Formation energy, effective electron mass and effective hole mass of crystals of space group Pc

The table lists formation energy, effective electron mass and effective hole mass for 16 crystals of space group Pc. All values were calculated with PBE in VASP.

| crystal | formation energy (eV/atom) | electron mass (mₑ) | hole mass (mₑ) |
|---|---|---|---|
| Zn3Cd3Te2Se2S2 | -0.5816 | 0.08 | 0.2 |
| GaAgSeS | -0.4720 | 0.09 | 0.2 |
| Zn2GeSnN4 | -0.0527 | 0.09 | 0.3 |
| MgZnCd2Se4 | -0.7859 | 0.10 | 0.3 |
| Al2CuAgSe4 | -0.6153 | 0.12 | 0.4 |
| Cd2SiSnN4 | -0.1084 | 0.13 | 0.4 |
| ZrHfS4 | -1.4846 | 0.66 | 0.5 |
| HfSnS4 | -0.7867 | 0.53 | 0.6 |
| MgZnSi2N4 | -0.9887 | 0.34 | 1.1 |
| Cd2SiGeN4 | -0.2486 | 0.20 | 1.2 |
| HfTiO4 | -3.2937 | 2.08 | 1.4 |
| Hf2SiSnO8 | -2.7260 | 0.45 | 2.1 |
| ScNbO4 | -2.9884 | 2.10 | 2.3 |
| ZrSnO4 | -2.5102 | 0.53 | 2.6 |
| ScTaO4 | -3.1625 | 1.32 | 2.6 |
| NaLiAl2O4 | -2.6497 | 0.45 | 3.0 |

Mean effective hole mass: 2.3 mₑ for the 6 crystals that contain oxygen, 0.5 mₑ for the rest. In most cases, the crystal with the larger effective electron mass also has the larger effective hole mass. HfTiO4 and NaLiAl2O4 go against this tendency. HfTiO4 has the larger effective electron mass of the two (2.08 mₑ against 0.45 mₑ). Yet its effective hole mass is smaller: 1.4 mₑ against 3.0 mₑ.